Computed minimum direct gap and effective electron mass of crystals of space group P4/mmm

Using FLEUR MaX-R8.1 with PBEsol, we calculated the minimum direct gap and effective electron mass of 9 crystals of space group P4/mmm, and the results are collected in the table. Relaxation of the structures had been done with r2SCAN ahead of these runs.

```
crystal    minimum direct gap (eV)  electron mass (mₑ)
SrMgSe2                      0.842                0.11
SrMgS2                       1.522                0.19
SrMgO2                       1.888                0.27
SrTi2PbO6                    2.022                0.63
KLaSn2O6                     2.038                0.21
CsPbIF2                      2.041                0.23
BaZrAl2O6                    2.102                0.60
CaMgS2                       2.184                0.33
ZrAl2PbO6                    2.641                0.68
```

In general, a larger minimum direct gap goes with a larger effective electron mass in this table. For KLaSn2O6 (minimum direct gap 2.038 eV, effective electron mass 0.21 mₑ) and SrMgO2 (minimum direct gap 1.888 eV, effective electron mass 0.27 mₑ), the tendency fails: the larger minimum direct gap belongs to KLaSn2O6, yet its effective electron mass is smaller. Similar minimum direct gap need not mean similar effective electron mass: SrTi2PbO6 (2.022 eV, 0.63 mₑ) and CsPbIF2 (2.041 eV, 0.23 mₑ) show this. Along the series SrMgO2 1.888 eV, SrMgS2 1.522 eV, SrMgSe2 0.842 eV, only one element changes, moving down its group, and the minimum direct gap falls at each step. Calculations of this kind do not show whether all of these crystals can be made. Some exist only on paper.